Computed surface energy, electron affinity and minimum direct gap for films with (100) faces

The surface energy, electron affinity and minimum direct gap of 9 films with (100) faces are given below. Each value is a calculated result. The calculations used PBEsol in GPAW.

| crystal | crystal structure | film | surface energy (J/m²) | electron affinity (eV) | minimum direct gap (eV) |
|---|---|---|---|---|---|
| Cd2PbS3(100) | Imm2 | 4.2 Å | 0.3 | 3.2 | 2.5 |
| SrBrF(100) | P4/nmm | 8.3 Å | 0.5 | 1.6 | 4.4 |
| Ga3Sb2As(100) | I-4m2 | 4.2 Å | 0.5 | 4.1 | 0.8 |
| Al3Sb2P(100) | Imm2 | 8.4 Å | 0.7 | 4.3 | 1.1 |
| In5P3N2(100) | Imm2 | 7.8 Å | 0.7 | 4.4 | 1.0 |
| ZrTiO4(100) | I-4m2 | 5.8 Å | 0.8 | 4.0 | 2.8 |
| ZnCdO2(100) | Pmn2_1 | 10.2 Å | 0.8 | 5.2 | 0.7 |
| GeO2(100) | Pbcn | 6.5 Å | 1.6 | 6.5 | 2.1 |
| HfO2(100) | Pca2_1 | 10.5 Å | 2.9 | 1.7 | 2.2 |

Crystals with a larger minimum direct gap mostly have a smaller electron affinity. This is a tendency, not a strict rule. An exception: GeO2(100) has a minimum direct gap of 2.1 eV, above the 0.8 eV of Ga3Sb2As(100). Its electron affinity, 6.5 eV, is larger than the 4.1 eV of Ga3Sb2As(100). GeO2(100) has the largest electron affinity in the table, at 6.5 eV. SrBrF(100) has the smallest, at 1.6 eV.